For 13 crystals that contain hafnium, the phonon-limited resistivity at 300 K, shear modulus, electron mean free path at 300 K and Debye temperature were calculated with PBEsol using the unnamed code. The results are tabulated below.

<table>
<tr><th>crystal</th><th>structure</th><th>resistivity from phonons at 300 K (μΩ cm)</th><th>shear modulus (GPa)</th><th>electron mean free path at 300 K (nm)</th><th>elastic Debye temperature (K)</th></tr>
<tr><td>Hf2RuC</td><td>P6_3/mmc</td><td>35</td><td>95</td><td>3</td><td>363.6</td></tr>
<tr><td>HfTi3CN3</td><td>P4mm</td><td>27</td><td>191</td><td>4</td><td>756.2</td></tr>
<tr><td>HfTaC2</td><td>P-3m1</td><td>33</td><td>170</td><td>4</td><td>517.4</td></tr>
<tr><td>HfTi2TaN4</td><td>Pmm2</td><td>22</td><td>161</td><td>6</td><td>600.6</td></tr>
<tr><td>HfWSi</td><td>Ima2</td><td>43</td><td>114</td><td>6</td><td>381.5</td></tr>
<tr><td>ZrHf3N4</td><td>P4/mmm</td><td>12</td><td>166</td><td>6</td><td>537.5</td></tr>
<tr><td>ZrHf2TaN4</td><td>P3m1</td><td>26</td><td>171</td><td>6</td><td>542.6</td></tr>
<tr><td>HfNbV2N4</td><td>P3m1</td><td>28</td><td>182</td><td>8</td><td>690.5</td></tr>
<tr><td>Zr2HfCN2</td><td>I4/mmm</td><td>12</td><td>184</td><td>8</td><td>640.6</td></tr>
<tr><td>HfZn3</td><td>Fm-3m</td><td>21</td><td>33</td><td>9</td><td>243.1</td></tr>
<tr><td>HfSi2</td><td>Fddd</td><td>11</td><td>111</td><td>12</td><td>481.2</td></tr>
<tr><td>Zr2HfC2N</td><td>P3m1</td><td>11</td><td>188</td><td>15</td><td>651.4</td></tr>
<tr><td>HfTiC2</td><td>I4_1/amd</td><td>17</td><td>182</td><td>18</td><td>651.2</td></tr>
</table>

The shear modulus was highest for HfTi3CN3 (191 GPa) and lowest for HfZn3 (33 GPa). A higher Debye temperature tended to go with a higher shear modulus in this table. One case ran the other way: HfTi2TaN4, with the higher Debye temperature (600.6 K against 517.4 K for HfTaC2), had a shear modulus of 161 GPa, lower than the 170 GPa of HfTaC2.